# Calculated elastic constant C44, Poisson's ratio and lattice parameter a of crystals of space group I-4 that contain oxygen

The elastic constant C44, Poisson's ratio and lattice parameter a of 9 crystals of space group I-4 that contain oxygen are shown below. They were computed with UPET 0.3.1 at the PET-MAD-S 1.6 level. Whether all of these crystals can be made is not shown by such calculations. Some of them exist only on paper.

| crystal | C44 (GPa) | Poisson's ratio | a (Å) |
|---|---|---|---|
| BaCdW2O8 | 0 | 0.449 | 5.4377 |
| BaW2PbO8 | 21 | 0.391 | 5.5669 |
| BPO4 | 68 | 0.103 | 4.3612 |
| ZrHfGe2O8 | 80 | 0.310 | 4.8645 |
| AlPO4 | 20 | 0.169 | 5.0236 |
| NaInW2O8 | 16 | 0.396 | 5.0901 |
| BaCaW2O8 | 28 | 0.324 | 5.4556 |
| GaPO4 | 24 | 0.192 | 4.9105 |
| NaScW2O8 | 27 | 0.364 | 5.0537 |

The Poisson's ratio and the lattice parameter a tend to rise together. A higher Poisson's ratio usually goes with a larger lattice parameter a. BaCdW2O8 and BaW2PbO8 are an exception. BaCdW2O8 has the higher Poisson's ratio (0.449 against 0.391). Yet its lattice parameter a is smaller, at 5.4377 Å against 5.5669 Å.